# Computed values for elemental crystals: density and volume per atom

The following table contains the density and volume per atom of 14 elemental crystals. None of the values are measured. They were obtained from calculations with r2SCAN in VASP.

```
crystal	density (g/cm³)	volume per atom (Å³)
Ba (hcp)	3.45	66.07
Tl (Pm-3m)	10.52	32.25
Pb (I4/mmm)	11.02	31.23
N (P6_3/mmc)	0.88	26.34
Si (Cmme)	1.80	25.94
S (P6_3/mmc)	2.28	23.37
Cl (I4/mmm)	2.52	23.36
N (R-3c)	1.00	23.18
Cd (P6_3/mmc)	8.71	21.43
Ge (Ia-3)	5.70	21.15
Ga (Pm-3n)	6.28	18.43
Zn (bcc)	7.51	14.46
Ru (hcp)	12.39	13.55
B (Fd-3m)	2.32	7.73
```

Knowing the volume per atom of a crystal in this table does not allow a reliable guess at its density. For any crystal, density is the ratio of the mean atomic mass to the volume per atom. Expressed in u and Å³, this ratio becomes a density in g/cm³ when multiplied by 1.6605. The volume per atom ranges from 7.73 Å³ for B to 66.07 Å³ for Ba.